## Computed Fermi velocity, density of states near the Fermi level and maximum atomic spin moment for crystals that contain titanium

The table below lists the calculated Fermi velocity, density of states near the Fermi level and maximum atomic spin moment of 6 crystals that contain titanium. All values were obtained with PBE in FLEUR MaX-R8.1. The crystal structures used here had been relaxed beforehand with a different method, PBEsol.

| crystal | mean Fermi velocity (×10⁵ m/s) | DOS within 0.2 eV of the Fermi level (states/eV per atom) | max. spin moment of an atom (μB) |
|---|---|---|---|
| TiAg2Au (P4/mmm) | 3.146 | 0.700 | 0.7 |
| TiAg3 (I4/mmm) | 2.918 | 0.804 | 0.3 |
| TiAl2Ru (Heusler) | 2.548 | 0.971 | 0.4 |
| Ti2CoCu (P4mm) | 2.093 | 1.022 | 0.7 |
| TiFeSb (half-Heusler) | 1.923 | 1.108 | 1.0 |
| TiCu2Pd (P4/mmm) | 1.906 | 1.390 | 0.7 |

Without a single exception, the order of the crystals by density of states near the Fermi level is the opposite of their order by Fermi velocity. The values of the density of states near the Fermi level span from 0.700 states/eV per atom, found for TiAg2Au, to 1.390 states/eV per atom, found for TiCu2Pd.